We consider 12 crystals of four elements. For each of them, minimum optical phonon frequency, volume per atom and minimum direct gap were calculated with r2SCAN, using the unnamed code.

```json
[
  {"crystal": "AlCu2BSe4", "structure": "I-4", "min. optical phonon at Γ (cm⁻¹)": 69, "volume per atom (Å³)": 19.20, "minimum direct gap (eV)": 1.829},
  {"crystal": "CaTi2PbO6", "structure": "I-42m", "min. optical phonon at Γ (cm⁻¹)": -118, "volume per atom (Å³)": 11.71, "minimum direct gap (eV)": 2.182},
  {"crystal": "LaSc2S4Br", "structure": "P4/mmm", "min. optical phonon at Γ (cm⁻¹)": 26, "volume per atom (Å³)": 29.51, "minimum direct gap (eV)": 0.980},
  {"crystal": "K2GaInS4", "structure": "I-4", "min. optical phonon at Γ (cm⁻¹)": 59, "volume per atom (Å³)": 27.05, "minimum direct gap (eV)": 2.736},
  {"crystal": "ScAl2InO6", "structure": "Cm", "min. optical phonon at Γ (cm⁻¹)": 97, "volume per atom (Å³)": 10.63, "minimum direct gap (eV)": 4.022},
  {"crystal": "YScAl2O6", "structure": "P-3m1", "min. optical phonon at Γ (cm⁻¹)": 126, "volume per atom (Å³)": 11.03, "minimum direct gap (eV)": 4.988},
  {"crystal": "Li6BrClO2", "structure": "P4/mmm", "min. optical phonon at Γ (cm⁻¹)": 114, "volume per atom (Å³)": 11.89, "minimum direct gap (eV)": 5.375},
  {"crystal": "Ga3InAs2P2", "structure": "P3m1", "min. optical phonon at Γ (cm⁻¹)": 43, "volume per atom (Å³)": 22.82, "minimum direct gap (eV)": 0.562},
  {"crystal": "ZrTiZn2O6", "structure": "R3", "min. optical phonon at Γ (cm⁻¹)": 107, "volume per atom (Å³)": 10.94, "minimum direct gap (eV)": 3.632},
  {"crystal": "Sc2AlIn2N5", "structure": "C2/m", "min. optical phonon at Γ (cm⁻¹)": 116, "volume per atom (Å³)": 11.31, "minimum direct gap (eV)": 2.043},
  {"crystal": "Cd2Hg2SeS3", "structure": "P3m1", "min. optical phonon at Γ (cm⁻¹)": 21, "volume per atom (Å³)": 26.57, "minimum direct gap (eV)": 0.372},
  {"crystal": "Mg3ZnSi2O8", "structure": "R-3m", "min. optical phonon at Γ (cm⁻¹)": 144, "volume per atom (Å³)": 9.43, "minimum direct gap (eV)": 4.563}
]
```

Look at the column for the volume per atom. Its largest entry, 29.51 Å³, is that of LaSc2S4Br. Its smallest entry, 9.43 Å³, is that of Mg3ZnSi2O8. A tendency appears when we sort by the volume per atom. As the volume per atom becomes larger, the minimum optical phonon frequency mostly becomes lower. An example against the trend is K2GaInS4 compared with CaTi2PbO6. With 27.05 Å³ against 11.71 Å³, K2GaInS4 has the larger volume per atom. Its minimum optical phonon frequency, however, is higher: 59 cm⁻¹ against -118 cm⁻¹. Next, compare Sc2AlIn2N5 with ScAl2InO6. This comparison also goes against the tendency. The volume per atom is 11.31 Å³ for Sc2AlIn2N5 and 10.63 Å³ for ScAl2InO6, so the volume per atom of Sc2AlIn2N5 is larger. The minimum optical phonon frequency is 116 cm⁻¹ for Sc2AlIn2N5 and 97 cm⁻¹ for ScAl2InO6. Thus the minimum optical phonon frequency of Sc2AlIn2N5 is higher than that of ScAl2InO6. Consider only the 3 crystals that contain sulfur. Their mean volume per atom comes to 27.71 Å³. The remaining crystals give a mean of 13.22 Å³. Look at the signs of the phonon frequencies in the table. A negative value marks an imaginary frequency. Such a frequency tells us that this form of the structure is not stable.